Calculations with AM05 in VASP provided the mean nearest-neighbour distance and density for the 12 crystals of three elements in the following table. Mean atomic masses were obtained from the formulas, not from the calculations.

```
crystal,mean atomic mass (u),mean nearest-neighbour distance (Å),density (g/cm³)
TaVC2 (P4/mmm),64.0,2.146,10.65
AlWN2 (Imm2),59.7,2.117,10.46
LaIrSi3 (I4mm),83.1,2.522,7.81
SnBi2Te4 (I-4m2),149.6,3.107,7.20
V6FeNi (Pm-3),52.5,2.352,7.18
ZrTiN2 (P-6m2),41.8,2.175,6.58
VCu3Se4 (P-43m),69.7,2.358,5.42
MgZnSe2 (Imma),61.9,2.658,5.30
Ti2CO (R-3m),30.9,2.111,5.24
Ga2PN (P3m1),46.1,2.063,4.93
SrMgO2 (P4/mmm),36.0,2.399,4.28
CaMg3F8 (Pm-3m),22.1,2.186,3.35
```

Where the mean atomic mass is higher, the density is in most cases higher too. One case against the tendency: SnBi2Te4, with a higher mean atomic mass than TaVC2 (149.6 u against 64.0 u), has a density of 7.20 g/cm³, which is lower than the 10.65 g/cm³ of TaVC2. Density is mean atomic mass over volume per atom. The atoms of SnBi2Te4 are heavier than those of TaVC2, but at 34.47 Å³ against 9.97 Å³ they also occupy more space, so SnBi2Te4 is less dense. Averaged over the 3 crystals that contain magnesium, the density is 4.31 g/cm³, compared with 7.27 g/cm³ for the rest.